The table below gives the maximum atomic spin moment, defect formation energy and gap between filled and empty levels for 6 point defects in crystals that contain nitrogen, all of them calculated with LDA in the unnamed plane-wave code.

| crystal | crystal structure | defect | max. spin moment of an atom (μB) | defect formation energy (eV) | gap between filled and empty levels (eV) |
|---|---|---|---|---|---|
| Sc3Al3GaIn4BN12 | P3 | In vacancy (site 3 of 4), cell of 23 atoms | 0.563 | 6.657 | 0.10 |
| Al2GaInN4 | I-4 | Ga vacancy, cell of 39 atoms | 0.404 | 7.995 | 0.18 |
| Sc2InN3 | P-3m1 | N interstitial, +3% biaxial strain in the (0001) plane, cell of 25 atoms | 0.164 | 2.512 | 0.14 |
| ScAlN2 | P3m1 | Sc interstitial, cell of 37 atoms | 0.143 | 4.933 | 0.00 |
| Si5GeN8 | I-4 | N vacancy (next to 1 Ge and 2 Si), cell of 27 atoms | 0.065 | 4.678 | 0.00 |
| CaCN2 | R-3m | Cu interstitial, cell of 53 atoms | 0.035 | 3.432 | 0.00 |

The 3 crystals that contain indium have a mean gap between filled and empty levels of 0.14 eV, compared with 0.00 eV for the remaining ones. Crystals with a larger gap between filled and empty levels tend to have a larger maximum atomic spin moment as well, although the trend is not strict. An exception is the Ga vacancy in Al2GaInN4: its gap between filled and empty levels of 0.18 eV is larger than that of the In vacancy in Sc3Al3GaIn4BN12 (0.10 eV), but its maximum atomic spin moment is smaller, 0.404 μB compared with 0.563 μB.